The table lists mean nearest-neighbour distance and formation energy for 7 crystals of space group I4_1/amd that contain sulfur, all computed with PET-MAD-S 1.6 in UPET.

| crystal | mean nearest-neighbour distance (Å) | formation energy (eV/atom) |
|---|---|---|
| NaReS4 | 2.256 | -0.49 |
| NaAuS2 | 2.462 | -0.47 |
| In2S3 | 2.517 | -0.79 |
| HfS2 | 2.518 | -1.72 |
| ZrS2 | 2.545 | -1.71 |
| LiSbS2 | 2.710 | -0.77 |
| NaLaS2 | 2.885 | -2.19 |

NaLaS2 has the largest mean nearest-neighbour distance (2.885 Å), NaReS4 the smallest (2.256 Å). The formation energy and the mean nearest-neighbour distance tend to move in opposite directions: higher formation energy, smaller mean nearest-neighbour distance. LiSbS2 and HfS2 go against this: LiSbS2 has the higher formation energy (-0.77 eV/atom vs -1.72 eV/atom), yet its mean nearest-neighbour distance is larger (2.710 Å vs 2.518 Å).